Calculations with PBE in VASP gave the formation energy, density and mean nearest-neighbour distance of 14 crystals of space group Pnma. The table shows the results.

```
crystal	formation energy (eV/atom)	density (g/cm³)	mean nearest-neighbour distance (Å)
PdWSi	-0.199	11.9	2.447
HfCrC	-0.313	10.1	2.066
MgTiO3	-2.901	4.0	1.985
CuSbS2	-0.249	4.9	2.353
LiNbGeO5	-2.265	4.1	1.811
VAs	-0.501	6.8	2.434
SrI2	-1.839	4.2	3.357
CoReP	-0.346	12.8	2.221
TiRuSi	-0.808	6.7	2.499
HfNbP	-0.837	9.8	2.600
HfNbSi	-0.726	9.3	2.654
MgCO3	-2.037	2.8	1.457
Ba2Sn	-0.606	4.8	3.550
Ti2O3	-2.885	5.2	2.053
```

In this table, the formation energy of PdWSi is the highest, at -0.199 eV/atom. That of MgTiO3 is the lowest, at -2.901 eV/atom. In most cases, a higher formation energy comes with a higher density. An exception is CuSbS2. Its formation energy of -0.249 eV/atom is higher than the -0.837 eV/atom of HfNbP. Its density of 4.9 g/cm³ is lower than the 9.8 g/cm³ of HfNbP.